Here are 11 crystals of space group Pm that contain selenium, each with its lattice parameter b, density of states near the Fermi level and lattice parameter a. The numbers come from calculations with PBE+D3(BJ), run in VASP.

```
crystal        b (Å)  DOS within 0.2 eV of the Fermi level (states/eV per atom)  a (Å)
ReMoSe2S2     3.1684                                                      0.454  5.582
TaWSe2S2      3.2864                                                      0.458  5.691
TiVSe3S       3.3549                                                      0.532  5.823
TiSnSeS3      3.5415                                                      0.234  5.655
LuTaSe2S2     3.6208                                                      0.135  5.811
HfTaTe2Se2    3.6505                                                      0.451  6.336
ZrTiTe2Se2    3.6826                                                      0.317  6.269
ZrHfTe2Se2    3.7987                                                      0.220  6.362
HfSnTe2Se2    3.8012                                                      0.261  6.465
ZrPtTe2Se2    3.8492                                                      0.154  5.875
Al2In2Te3Se3  3.9260                                                      0.094  7.020
```

The density of states near the Fermi level is highest for TiVSe3S (0.532 states/eV per atom) and lowest for Al2In2Te3Se3 (0.094 states/eV per atom). Crystals with a higher density of states near the Fermi level tend to have a smaller lattice parameter b. HfSnTe2Se2 and LuTaSe2S2 break the pattern. The density of states near the Fermi level of HfSnTe2Se2, 0.261 states/eV per atom, is higher than the 0.135 states/eV per atom of LuTaSe2S2. Even so, its lattice parameter b is larger: 3.8012 Å against 3.6208 Å. TiVSe3S and ReMoSe2S2 likewise do not fit. The density of states near the Fermi level of TiVSe3S (0.532 states/eV per atom) is higher than that of ReMoSe2S2 (0.454 states/eV per atom). The lattice parameter b of TiVSe3S (3.3549 Å) is nevertheless larger than that of ReMoSe2S2 (3.1684 Å).